Band gaps of crystals that contain yttrium

For 9 crystals that contain yttrium, band gaps were computed at the LDA level with VASP, as listed below. All geometries come from a prior relaxation with PBEsol. Mean atomic mass comes from the formula, not from the calculations. These results say nothing about whether each crystal can be made. Some exist only on paper so far.

```
crystal	structure	band gap (eV)	mean atomic mass (u)
Y3Si2Cl	P-3m1	0.000	59.72
Y2Bi3SbBr2O8	I4mm	0.900	75.89
Ba3Y2O6	I4/mmm	2.526	62.35
YTaO4	P2_1	3.014	55.64
Sr2YTaO6	I4/m	3.798	54.11
YTaO4	P2/c	3.913	55.64
Y2O3	R-3c	4.346	45.16
Y3AlO6	R3	4.524	38.97
LaYSi2O7	C2	4.636	36.00
```

The band gap is largest for LaYSi2O7 at 4.636 eV and smallest for Y3Si2Cl at 0.000 eV. The band gap and the mean atomic mass tend to move in opposite directions across the table. Counterexample: Y2Bi3SbBr2O8, band gap 0.900 eV, mean atomic mass 75.89 u, against Y3Si2Cl, band gap 0.000 eV, mean atomic mass 59.72 u. The band gap is larger for Y2Bi3SbBr2O8, the mean atomic mass higher.